**Crystals that contain strontium: formation energy and density of states near the Fermi level**

This table presents the formation energy and density of states near the Fermi level of 11 crystals that contain strontium. The values were computed with PBEsol using GPAW. The column for mean atomic mass follows from the formula of each crystal and does not depend on the calculations.

| crystal | structure | mean atomic mass (u) | formation energy (eV/atom) | DOS within 0.2 eV of the Fermi level (states/eV per atom) |
|---|---|---|---|---|
| Sr5Mg | R32 | 77.1 | 0.05 | 1.21 |
| CsSrFe4As4 | C2/m | 74.4 | -0.39 | 0.80 |
| SrMnAgAs2 | I-4m2 | 80.1 | -0.45 | 0.28 |
| Sr2TiMoTe6 | P-3m1 | 108.5 | -0.73 | 0.72 |
| SrPbS3 | R3m | 78.2 | -0.81 | 0.27 |
| Sr2TiVTe6 | P-3m1 | 104.0 | -0.81 | 0.78 |
| SrLaPd4As4 | C2/m | 95.2 | -0.86 | 0.38 |
| SrNi2O3 | Cmmm | 42.2 | -1.44 | 0.65 |
| SrCaRu2O6 | Fm-3m | 42.6 | -1.80 | 0.50 |
| BaSrMn2O5 | Pmmm | 46.1 | -2.20 | 0.14 |
| BaSrTiNbO6 | F-43m | 46.2 | -3.10 | 0.21 |

The formation energy is highest for Sr5Mg, with 0.05 eV/atom, and lowest for BaSrTiNbO6, with -3.10 eV/atom. As a rule, those crystals whose density of states near the Fermi level is higher also have a formation energy that is higher. Not every crystal fits. SrNi2O3 has a higher density of states near the Fermi level than SrMnAgAs2 (0.65 states/eV per atom against 0.28 states/eV per atom), but a lower formation energy (-1.44 eV/atom against -0.45 eV/atom). A mean formation energy of -2.14 eV/atom is found for the 4 entries that contain oxygen, against -0.57 eV/atom for the rest of the table.